Calculated mean nearest-neighbour distance and surface energy of films that contain molybdenum

Below, 10 films that contain molybdenum are compared by their mean nearest-neighbour distance and surface energy. Every entry is a calculated result, obtained with MACE-MPA-0 in MACE.

| crystal | crystal structure | film | mean nearest-neighbour distance (Å) | surface energy (J/m²) |
|---|---|---|---|---|
| W2MoSi6(010) | Fmmm | 3.9 Å | 2.494 | 2.2 |
| WMo(001) | Imma | 8.9 Å | 2.696 | 3.0 |
| MoB(001) | Cmcm | 7.7 Å | 2.043 | 3.4 |
| TaMo2(110) | Fmmm | 5.3 Å | 2.581 | 3.1 |
| HfMoN2(11-20) | P-6m2 | 8.9 Å | 2.115 | 1.1 |
| MoP4(001) | C2/c | 8.1 Å | 2.231 | 0.9 |
| HfMoCN(11-20) | P3m1 | 7.4 Å | 2.090 | 2.1 |
| TaMo5(010) | Cmmm | 20.2 Å | 2.725 | 2.9 |
| MoAs2(100) | I4/mmm | 5.0 Å | 2.533 | 0.9 |
| V6Mo(11-20) | R-3 | 5.6 Å | 2.461 | 2.9 |

The surface energy and the mean nearest-neighbour distance appear to vary independently of each other within this set.